Calculated Fermi velocity and density of states near the Fermi level for crystals that contain hafnium

Below are 6 crystals that contain hafnium. For each, the Fermi velocity and density of states near the Fermi level are given. The values come from MS2 calculations in GPAW 26.7.0. The atomic positions and cells were relaxed with r2SCAN before this step.

\begin{tabular}{lrrr}
\hline
crystal & structure & mean Fermi velocity (×10⁵ m/s) & DOS within 0.2 eV of the Fermi level (states/eV per atom) \\
\hline
HfW & R-3m & 4.6 & 1.3 \\
HfW & P4/mmm & 4.8 & 1.0 \\
HfMoN2 & P4/mmm & 4.8 & 0.6 \\
HfGeN2 & P4/mmm & 7.3 & 0.4 \\
HfP2 & P6/mmm & 7.5 & 0.6 \\
HfC2 & P6/mmm & 9.0 & 0.3 \\
\hline
\end{tabular}

The highest density of states near the Fermi level belongs to HfW (R-3m), at 1.3 states/eV per atom. The lowest density of states near the Fermi level belongs to HfC2, at 0.3 states/eV per atom. There is a negative tendency. Where the density of states near the Fermi level is higher, the Fermi velocity is mostly lower. Compare HfP2 and HfGeN2. The density of states near the Fermi level of HfP2 is higher: 0.6 states/eV per atom against 0.4 states/eV per atom. But its Fermi velocity is higher: 7.5 ×10⁵ m/s against 7.3 ×10⁵ m/s.